For 8 crystals that contain aluminium, the volume per atom and density were calculated with SevenNet-0+D3(BJ), using SevenNet. The values are collected below. Mean atomic masses are given for comparison. They follow from the formula and are not an output of the calculations.

| crystal | structure | mean atomic mass (u) | volume per atom (Å³) | density (g/cm³) |
|---|---|---|---|---|
| LiAlBr4 | Cmmm | 58.92 | 24.759 | 4.0 |
| Al2PCl | Pmn2_1 | 30.10 | 23.587 | 2.1 |
| Al3GaSbAs2P | Amm2 | 56.66 | 23.218 | 4.1 |
| LaAlO3 | R3m | 42.78 | 13.412 | 5.3 |
| LaYAl2O6 | R32 | 37.78 | 10.564 | 5.9 |
| Sc2AlN3 | I4/mmm | 26.49 | 10.332 | 4.3 |
| SrHfAl2O6 | Imm2 | 41.61 | 10.295 | 6.7 |
| AlN | rock salt | 20.49 | 8.172 | 4.2 |

No crystal here has a density above that of SrHfAl2O6, which is 6.7 g/cm³, and none has one below that of Al2PCl, which is 2.1 g/cm³. Crystals with a larger volume per atom mostly have a lower density, though not in every case. One case against the tendency: LaYAl2O6 has a volume per atom of 10.564 Å³ and AlN one of 8.172 Å³, but the density of LaYAl2O6 (5.9 g/cm³) is higher than that of AlN (4.2 g/cm³). Although LaYAl2O6 has more volume per atom than AlN, it is the denser crystal. Its atoms weigh 37.78 u on average, while those of AlN weigh 20.49 u. With density equal to mean atomic mass divided by volume per atom, that accounts for the result. Taking only the 3 crystals that contain oxygen, the mean density comes to 6.0 g/cm³, against 3.7 g/cm³ for the remaining ones. For Sc2AlN3 the volume per atom is 10.332 Å³ and the density 4.3 g/cm³. For SrHfAl2O6 the volume per atom is about the same, 10.295 Å³, but the density is 6.7 g/cm³.